Here we give the defect formation energy and maximum shift of a host atom of 11 oxygen interstitials in crystals that contain silver. The values come from MACE-MPA-0 calculations in MACE.

```json
[
  {"crystal": "Ag3AsO4", "crystal structure": "P-43n", "defect": "O interstitial, cell of 33 atoms", "defect formation energy (eV)": 0.871, "max. shift of a host atom (Å)": 0.3},
  {"crystal": "Ga2Ag9Sn", "crystal structure": "P-3m1", "defect": "O interstitial, cell of 37 atoms", "defect formation energy (eV)": -0.910, "max. shift of a host atom (Å)": 0.5},
  {"crystal": "Zr3Ag", "crystal structure": "Cu3Au type", "defect": "O interstitial, cell of 33 atoms", "defect formation energy (eV)": -5.172, "max. shift of a host atom (Å)": 0.1},
  {"crystal": "Ag", "crystal structure": "fcc", "defect": "O interstitial, cell of 28 atoms", "defect formation energy (eV)": 0.276, "max. shift of a host atom (Å)": 0.2},
  {"crystal": "LiAg2", "crystal structure": "CdI2 type", "defect": "O interstitial, cell of 28 atoms", "defect formation energy (eV)": -2.637, "max. shift of a host atom (Å)": 0.6},
  {"crystal": "NaAg2", "crystal structure": "cubic Laves", "defect": "O interstitial, cell of 25 atoms", "defect formation energy (eV)": -1.050, "max. shift of a host atom (Å)": 0.2},
  {"crystal": "ZnAg3", "crystal structure": "P6_3/mmc", "defect": "O interstitial, cell of 25 atoms", "defect formation energy (eV)": -0.619, "max. shift of a host atom (Å)": 0.3},
  {"crystal": "LiAg3O2", "crystal structure": "Ibam", "defect": "O interstitial, cell of 25 atoms", "defect formation energy (eV)": 0.688, "max. shift of a host atom (Å)": 0.3},
  {"crystal": "GaAgO2", "crystal structure": "R-3m", "defect": "O interstitial, cell of 29 atoms", "defect formation energy (eV)": 1.708, "max. shift of a host atom (Å)": 0.3},
  {"crystal": "AgAu", "crystal structure": "R-3m", "defect": "O interstitial, cell of 33 atoms", "defect formation energy (eV)": 0.841, "max. shift of a host atom (Å)": 0.3},
  {"crystal": "InAg3", "crystal structure": "Cu3Au type", "defect": "O interstitial, cell of 33 atoms", "defect formation energy (eV)": -0.659, "max. shift of a host atom (Å)": 0.3}
]
```

Knowing the defect formation energy of a crystal here does not tell us much about its maximum shift of a host atom. The defect formation energy ranges from -5.172 eV for the O interstitial in Zr3Ag to 1.708 eV for the O interstitial in GaAgO2.

We treat the defects as neutral. Atoms are exchanged with the pure elements in the energies given.